Here I report calculated bulk modulus, minimum optical phonon frequency, mean nearest-neighbour distance and maximum zone-centre phonon frequency without LO shift for 10 crystals that contain tin. All values come from PBEsol calculations carried out in VASP 6.6.1.

```
crystal     structure  bulk modulus (GPa)  min. optical phonon at Γ (cm⁻¹)  mean nearest-neighbour distance (Å)  max. phonon at Γ, no LO shift (cm⁻¹)
Sn2CO6             C2               36.43                             75.9                                1.635                               1028.24
Sc2Sn2O7         C2/m              116.45                            −85.0                                1.973                                936.20
Si2Ge3Sn3        Pmm2               59.53                             39.6                                2.537                                348.10
Ti6ZnSn         P-6m2              123.07                            111.5                                2.850                                281.41
Co2NiSn        P4/mmm              194.56                            110.2                                2.589                                272.71
CuAuSn2          Pmma               90.13                             32.4                                2.669                                206.95
NiAg2Sn        P4/nmm              120.07                             66.4                                2.692                                202.48
PtSnTe4          P2/m               59.21                             27.1                                2.762                                171.82
Au3Sn      Cu3Au type              127.98                             47.4                                2.970                                125.70
Ac2ZnSn       Heusler               49.33                             85.9                                3.420                                115.25
```

The mean nearest-neighbour distance ranges from 1.635 Å for Sn2CO6 to 3.420 Å for Ac2ZnSn. Across the table, the mean nearest-neighbour distance and the maximum zone-centre phonon frequency without LO shift broadly move in opposite directions. An exception is found for Ti6ZnSn and CuAuSn2: the mean nearest-neighbour distance of Ti6ZnSn is larger (2.850 Å against 2.669 Å), yet its maximum zone-centre phonon frequency without LO shift is higher (281.41 cm⁻¹ against 206.95 cm⁻¹). Negative entries in the table denote imaginary phonon frequencies, and where I find one, the structure is not stable in this form.